This table holds calculated minimum direct gap and mean nearest-neighbour distance for 13 films with (100) faces that contain nitrogen. The calculations were done in VASP 6.6.1 at the PBE level.

```
crystal          crystal structure                     film  minimum direct gap (eV)  mean nearest-neighbour distance (Å)
Sc5GaN6(100)                  C2/m                   13.5 Å                    0.242                                2.189
YSc2Al2N5(100)                C2/m                    9.2 Å                    0.355                                1.996
YSc5N6(100)                   C2/m                    9.7 Å                    0.701                                2.119
YInN2(100)                  P4/nmm                    3.4 Å                    0.709                                2.181
AlIn2N3(100)                     –  10 Å, In at the surface                    0.784                                1.980
ZnGeN2(100)                 Pna2_1                   11.0 Å                    1.025                                1.868
AlGaInN3(100)                    –  10 Å, Ga at the surface                    1.028                                1.947
Al5P4N(100)                   Imm2                    7.5 Å                    1.598                                2.156
YAlGaN3(100)                  P2_1                   15.3 Å                    1.972                                1.951
ScAl2Ga3N6(100)                  –  10 Å, Sc at the surface                    2.149                                1.911
Al2Ga3SbN6(100)                  –  10 Å, Sb at the surface                    2.286                                1.906
ZnSiN2(100)                 Pna2_1                    5.3 Å                    2.368                                1.729
CsCSN(100)                       –    8 Å, S at the surface                    4.067                                1.806
```

Crystals with a larger mean nearest-neighbour distance mostly have a smaller minimum direct gap. The tendency does not hold for Al5P4N(100) and AlIn2N3(100). With 2.156 Å against 1.980 Å, Al5P4N(100) has the larger mean nearest-neighbour distance, but with 1.598 eV against 0.784 eV, its minimum direct gap is larger.